This table holds calculated density of states near the Fermi level, volume per atom and density for 7 crystals that contain nitrogen. The calculations used r2SCAN-L and were run in VASP. Mean atomic masses are given from the formula and are not calculation results.

```
crystal	structure	mean atomic mass (u)	DOS within 0.2 eV of the Fermi level (states/eV per atom)	volume per atom (Å³)	density (g/cm³)
Al3AsN2	I-4m2	30.65	0.059	13.631	3.733
Ga3AsN2	I-4m2	52.02	0.089	14.757	5.853
ZrN	rock salt	52.62	0.342	12.101	7.220
GaSbN2	R-3m	54.87	0.133	12.458	7.314
Y3HfN4	Cmmm	62.65	0.142	13.623	7.637
In3AsN2	I-4m2	74.57	0.163	19.441	6.369
TaMoCN	Pmm2	75.73	0.100	10.703	11.749
```

In most cases, the crystal with the larger volume per atom has the lower density. Y3HfN4 and ZrN go against this tendency. Y3HfN4 has the larger volume per atom of the two (13.623 Å³ against 12.101 Å³). Yet its density is higher: 7.637 g/cm³ against 7.220 g/cm³. The mean atomic mass of Y3HfN4 is 62.65 u, against 52.62 u for ZrN. This explains why Y3HfN4 is denser despite its larger volume per atom. Density is mean atomic mass over volume per atom. The volume per atom is 13.631 Å³ for Al3AsN2 and 13.623 Å³ for Y3HfN4, almost equal. The density, however, is 3.733 g/cm³ and 7.637 g/cm³.